### Crystals of space group P1 that contain carbon: formation energies

The table below lists the formation energies of 12 crystals of space group P1 that contain carbon, as calculated with PBE in VASP. The column with the mean atomic mass requires no calculation, since it is determined by the formula alone. Calculations of this kind do not show whether all of these crystals can be made, and some of them exist only on paper.

```
crystal      mean atomic mass (u)  formation energy (eV/atom)
ZrHfCN                      73.93                      -1.248
Ta5NbCN2                   115.30                      -0.843
Ta5NbC2N                   115.08                      -0.721
SiGe3C2S2O2                 36.61                      -0.348
Mn4FeC2                     42.80                      -0.028
Si16Ge3C                    33.96                       0.068
Si8GeC                      30.93                       0.124
Si16GeC3                    27.90                       0.140
Si10GeSn8C                  65.76                       0.213
Si10GeSnC8                  28.41                       0.225
Al5Ga7C3                    43.93                       0.285
Si5C7                       18.71                       0.703
```

The formation energy ranges from -1.248 eV/atom for ZrHfCN to 0.703 eV/atom for Si5C7. On the whole, the crystals with the higher formation energy are those with the lower mean atomic mass. Not every pair follows this pattern. For Al5Ga7C3 the formation energy is 0.285 eV/atom and for Si8GeC it is 0.124 eV/atom, so Al5Ga7C3 has the higher formation energy, yet the mean atomic mass of Al5Ga7C3, 43.93 u, is higher than the 30.93 u of Si8GeC. The 3 crystals that contain nitrogen have a mean formation energy of -0.937 eV/atom, while the others have one of 0.154 eV/atom.